### Computed change in volume per atom, density of states near the Fermi level and distance to the site's neighbours across point defects in crystals that contain oxygen

We ran PBE calculations in SIESTA 5.4.2 for 10 point defects in crystals that contain oxygen. The table gives the resulting change in volume per atom, density of states near the Fermi level and distance to the site's neighbours for each of them.

\begin{tabular}{lrrrrr}
\hline
crystal & crystal structure & defect & change in volume (\%) & DOS within 0.4 eV of the Fermi level (states/eV per atom) & mean distance to neighbours (Å) \\
\hline
Ba2ZrNbO6 & P4/mmm & 16.7\% Cl & 20.36 & 0.374 & 2.60 \\
RuWO4 & Cmmm & 6.25\% P & 4.48 & 0.407 & 2.22 \\
CuOsO3 & R-3c & Au-doped, cell of 40 atoms & 1.45 & 0.703 & 2.16 \\
Re2MoO9 & Cmmm & P-doped, cell of 24 atoms & 5.22 & 0.371 & 2.16 \\
Ir3RuO8 & Cmmm & 12.5\% F & 2.48 & 0.486 & 2.11 \\
TiRuO4 & Cmmm & 25\% N & 4.59 & 0.280 & 2.05 \\
Ti3WO8 & Cmmm & Ta-doped, cell of 24 atoms & 1.65 & 0.513 & 2.01 \\
BaSrNb2O6 & P4/mmm & 8.33\% N & 0.09 & 0.228 & 2.00 \\
TiNbPb2O6 & P4/mmm & 8.33\% N & 0.32 & 0.160 & 1.96 \\
ReWO6 & P4/mmm & Nb-doped, cell of 32 atoms & 1.00 & 0.145 & 1.96 \\
\hline
\end{tabular}

As a rule, though not without exceptions, a crystal with a larger distance to the site's neighbours in this table also has a larger change in volume per atom. An exception to this trend shows up with Au-doped CuOsO3 and TiRuO4 with 25% N. Although Au-doped CuOsO3 has the larger distance to the site's neighbours of the two (2.16 Å against 2.05 Å), its change in volume per atom is smaller, at 1.45 % against 4.59 %. Averaged over the 3 crystals that contain titanium, the distance to the site's neighbours is 2.01 Å. For the others it is 2.17 Å.